**Films that contain tellurium: surface energy and band gap**

The table lists 10 films that contain tellurium with their surface energy and band gap. All values were calculated with AM05 in SIESTA.

```
crystal          crystal structure    film  surface energy (J/m²)  band gap (eV)
SrMgTeSe(11-20)                R3m   6.5 Å                    0.6          2.044
Hg2TeS(11-20)                  R3m   8.8 Å                    0.2          0.987
MgTe(10-10)              NiAs type  18.3 Å                    0.5          1.165
KInTe2(101)                 I4/mcm   5.7 Å                    0.1          1.916
CdHgTeSe(11-20)                R3m   4.5 Å                    0.2          1.804
Cd3TeSeS(010)                   Cm   6.5 Å                    0.3          1.749
PtTe2(10-10)             CdI2 type  14.0 Å                    0.7          0.000
HgCdTe2(11-20)                P3m1   9.2 Å                    0.2          1.465
Zn5TeSe2S2(100)              I-4m2   6.1 Å                    0.4          1.689
ZnTe(11-20)               wurtzite   8.6 Å                    0.3          2.344
```

The band gap is largest for ZnTe(11-20) (2.344 eV) and smallest for PtTe2(10-10) (0.000 eV). In this table, the band gap and the surface energy show no clear relation.